Films with (111) faces: mean nearest-neighbour distance, work function and density of states near the Fermi level

For 10 films with (111) faces, the table gives the mean nearest-neighbour distance, work function and density of states near the Fermi level as calculated with PBE. The calculations were run in Quantum ESPRESSO.

| crystal | crystal structure | film | mean nearest-neighbour distance (Å) | work function (eV) | DOS within 0.2 eV of the Fermi level (states/eV per atom) |
|---|---|---|---|---|---|
| Al(111) | fcc | 11.7 Å | 2.85 | 4.09 | 0.475 |
| Zr2Ir3Ru3(111) | – | 9 Å, Ru at the surface | 2.73 | 4.44 | 1.230 |
| NiSi2(111) | fluorite | 15.7 Å | 2.34 | 4.60 | 0.328 |
| Rh(111) | – | 9 Å, Rh at the surface | 2.68 | 5.14 | 1.643 |
| Sn(111) | fcc | 8.4 Å | 3.21 | 3.63 | 0.597 |
| NbIr3(111) | Cu3Au type | 6.8 Å | 2.71 | 5.14 | 0.850 |
| Ni3Pd(111) | Cu3Au type | 6.3 Å | 2.52 | 5.02 | 1.973 |
| Au(111) | bcc | 12.4 Å | 2.77 | 4.90 | 0.275 |
| ZrIr3(111) | – | 9 Å, Ir at the surface | 2.75 | 4.73 | 1.125 |
| La9InSn2(111) | – | 9 Å, Sn at the surface | 3.43 | 3.00 | 1.334 |

Knowing the density of states near the Fermi level of one of these crystals doesn't tell you much about its work function. The lowest density of states near the Fermi level belongs to Au(111), at 0.275 states/eV per atom. The highest belongs to Ni3Pd(111), at 1.973 states/eV per atom.